Table of change in volume per atom and distance to the site's neighbours for point defects in crystals that contain yttrium

The change in volume per atom and distance to the site's neighbours of 18 point defects in crystals that contain yttrium were obtained from PBEsol calculations run in VASP, and the results are tabulated here.

| crystal | crystal structure | defect | change in volume (%) | mean distance to neighbours (Å) |
|---|---|---|---|---|
| YN | rock salt | 25% Zr | -5.38 | 2.38 |
| YIr2 | cubic Laves | 25% Zr | -1.46 | 3.11 |
| YScIn2N4 | R3m | Zr-doped, cell of 32 atoms | -1.17 | 2.27 |
| YNiBi | I-4m2 | Se-doped, +2% biaxial strain in the (001) plane, cell of 24 atoms | -0.82 | 2.80 |
| Y2ScGaN4 | R-3m | Al-doped, cell of 32 atoms | -0.67 | 2.20 |
| YPt3 | Cu3Au type | Ni-doped, cell of 32 atoms | -0.62 | 2.84 |
| Y3InN4 | R-3m | Cd-doped, cell of 32 atoms | -0.35 | 2.47 |
| YSb | rock salt | 25% Sn | 0.15 | 3.06 |
| YGa4InN6 | Cm | 5.56% C | 0.49 | 2.16 |
| YAlN2 | P3m1 | 5.56% C | 0.69 | 2.21 |
| YAl3 | P6_3/mmc | Sn-doped, cell of 24 atoms | 1.42 | 3.05 |
| YTaSi2 | Pmc2_1 | 25% Hf | 1.70 | 2.81 |
| YAl2GaN4 | P-42m | Cd-doped, cell of 32 atoms | 2.27 | 2.25 |
| YAl4N5 | R-3m | 20% C | 2.47 | 2.27 |
| Y2Sc2AlN5 | R3m | 20% C | 2.62 | 2.33 |
| Y2ScInN4 | R3m | 25% C | 2.88 | 2.42 |
| Y2Sc3Al2N7 | R3m | 14.3% Si | 9.00 | 2.83 |
| YScO3 | R3c | 16.7% Cl | 14.64 | 2.67 |

In this set of crystals, the distance to the site's neighbours gave no clear indication of the change in volume per atom.